Covered here: 14 films that contain caesium, each with its ionisation energy, band gap and electron affinity as calculated by r2SCAN in VASP.

```
crystal          crystal structure    film  ionisation energy (eV)  band gap (eV)  electron affinity (eV)
Cs2PdI6(100)                I4/mmm   8.9 Å                    6.12          1.060                   5.057
Cs2PtI6(111)                 Fm-3m  13.0 Å                    5.66          0.984                   4.671
Cs2SnBr6(111)                Fm-3m   6.2 Å                    6.59          2.257                   4.334
Cs2PtF6(110)                 Fm-3m   9.5 Å                    6.95          2.900                   4.052
CsCd4P3(11-20)                R-3m   8.7 Å                    4.15          0.862                   3.290
CsReO4(001)               I4_1/amd  14.7 Å                    7.68          4.511                   3.170
CsAsF6(11-20)                  R-3  11.1 Å                    9.71          6.537                   3.167
CsGeCl3(11-20)                 R3m  11.6 Å                    5.91          3.138                   2.770
Cs2PtH3F3(110)                Fmm2   6.2 Å                    5.69          3.148                   2.539
Cs4CdAsP(11-20)                R3m  12.4 Å                    2.24          0.714                   1.530
Cs2Se(001)                    Pnma  16.0 Å                    2.88          2.071                   0.809
Cs2SiF6(110)                 Fm-3m   9.4 Å                    8.22          7.421                   0.796
CsRbO2(100)                   Imm2   8.4 Å                    1.96          1.424                   0.537
CsKF2(110)                  P4/mmm   8.6 Å                    5.53          5.170                   0.362
```

Among all entries, Cs2SiF6(110) shows the largest band gap (7.421 eV) and Cs4CdAsP(11-20) the smallest (0.714 eV). Across the table, band gap mostly increases along with ionisation energy, so a higher ionisation energy tends to mean a larger band gap. Cs2SnBr6(111) and CsKF2(110) run against this tendency: Cs2SnBr6(111) has the higher ionisation energy of the two (6.59 eV against 5.53 eV), yet its band gap is smaller (2.257 eV against 5.170 eV). Averaged over the 5 crystals that contain fluorine, the band gap is 5.035 eV. For the rest, it is 1.891 eV.